## Table: mean nearest-neighbour distance and work function of sheets that contain bromine

Listed below are the mean nearest-neighbour distance and work function of 13 sheets that contain bromine, as calculated with PBE in SIESTA.

```
crystal     mean nearest-neighbour distance (Å)  work function (eV)
LaCBr                                    2.3101                 4.7
Cr3CoS4Br4                               2.3823                 5.7
FeBrCl                                   2.5305                 5.2
CoSBr                                    2.3055                 5.7
RuBr3                                    2.5265                 5.3
MnFeBr4                                  2.6652                 5.3
CoPd5Br2                                 2.6999                 5.2
PdBr2                                    2.6701                 5.5
TiBr3                                    2.5646                 4.8
YCBr                                     2.1933                 4.5
NiSBr                                    2.3194                 5.3
FeBr2                                    2.6346                 5.1
CrCo3S4Br4                               2.3290                 5.7
```

Looking at the mean nearest-neighbour distance column, the values range from 2.1933 Å for YCBr up to 2.6999 Å for CoPd5Br2. Knowing the mean nearest-neighbour distance of a crystal here does not tell you much about its work function. The mean nearest-neighbour distance is almost equal for LaCBr (2.3101 Å) and CrCo3S4Br4 (2.3290 Å). Their work function differs clearly, with 4.7 eV against 5.7 eV.